### Computed volume per atom, density and lattice parameter b for crystals of space group F222

Calculations with PET-OMAD-S in UPET 0.3.1 gave the volume per atom, density and lattice parameter b of 7 crystals of space group F222, which are listed in the table.

```
crystal,volume per atom (Å³),density (g/cm³),b (Å)
TiVSi4,13.12,4.453,8.05
TiTaSi4,14.08,6.704,8.25
TiNbSi4,14.13,4.959,8.26
ZrTiSi4,15.08,4.613,8.39
ZrTiSi2Ge2,15.86,5.941,8.56
ScTaAl2As2,16.65,7.144,8.73
ScNbGa4,16.87,6.835,8.12
```

Across the table, the density ranged from 4.453 g/cm³ for TiVSi4 to 7.144 g/cm³ for ScTaAl2As2. Where the volume per atom was larger, the density was usually higher too. Against this, ZrTiSi4 had a larger volume per atom than TiTaSi4 (15.08 Å³ and 14.08 Å³), while its density was lower (4.613 g/cm³ and 6.704 g/cm³). The relation used was density = mean atomic mass / volume per atom, with mass in u and volume in Å³, and a factor of 1.6605 for conversion to g/cm³.